For 8 films with (010) faces, we calculated the band gap, ionisation energy and electron affinity. The calculations used PBEsol and were carried out in VASP.

```
crystal,crystal structure,film,band gap (eV),ionisation energy (eV),electron affinity (eV)
Si7Sn(010),Cmm2,"4.8 Å, H-capped",0.7,4.73,4.074
GeSnTeSe(010),Cm,4.2 Å,0.6,4.55,3.927
CdAs(010),Pbca,3.9 Å,0.8,4.61,3.776
Sc2S3(010),C2/m,10.9 Å,1.3,5.53,4.209
SiSn(010),Cm,"6.3 Å, H-capped",1.2,4.67,3.484
Al2GaAsP2(010),–,"12 Å, As at the surface",1.0,5.29,4.286
TiO2(010),P2_1/c,7.3 Å,1.9,5.73,3.845
Ca3MnO4(010),C2/m,8.3 Å,0.2,1.95,1.747
```

Look down the table, and a pattern appears. A higher ionisation energy generally goes with a larger band gap. The tendency does not hold for Si7Sn(010) and CdAs(010). Of the two, Si7Sn(010) has the higher ionisation energy, at 4.73 eV compared with 4.61 eV. But its band gap of 0.7 eV is smaller than the 0.8 eV of CdAs(010). The band gap spans a range from 0.2 eV for Ca3MnO4(010) to 1.9 eV for TiO2(010).